Computed work function, density of states near the Fermi level and mean nearest-neighbour distance of films that contain palladium

This table covers 6 films that contain palladium. For each crystal it gives work function, density of states near the Fermi level and mean nearest-neighbour distance, as calculated with optB88-vdW in CP2K.

```
crystal               crystal structure                    film  work function (eV)  DOS within 0.2 eV of the Fermi level (states/eV per atom)  mean nearest-neighbour distance (Å)
Pd2Pt(110)                            –  8 Å, Pt at the surface                 5.6                                                      2.333                               2.7131
Zr2Ni5Pd5Si5Ge3(100)                  –  8 Å, Zr at the surface                 4.1                                                      0.319                               2.3963
NiPdSiGe(100)                         –  8 Å, Ge at the surface                 4.6                                                      0.440                               2.3654
SrPd2As2(100)                    I4/mmm                   6.5 Å                 4.1                                                      0.509                               2.6625
Ta2Ni5Pd5Si5Ge3(100)                  –  8 Å, Ta at the surface                 4.5                                                      0.508                               2.3857
Ni5Pd5Pt2Si5Ge3(100)                  –  8 Å, Pt at the surface                 4.9                                                      0.542                               2.3541
```

The density of states near the Fermi level and the work function tend to rise together in this table. The tendency fails for SrPd2As2(100) and NiPdSiGe(100). The density of states near the Fermi level is 0.509 states/eV per atom for SrPd2As2(100) and 0.440 states/eV per atom for NiPdSiGe(100). The work function is 4.1 eV for SrPd2As2(100) and 4.6 eV for NiPdSiGe(100), so that of SrPd2As2(100) is smaller. The density of states near the Fermi level ranges from 0.319 states/eV per atom for Zr2Ni5Pd5Si5Ge3(100) to 2.333 states/eV per atom for Pd2Pt(110).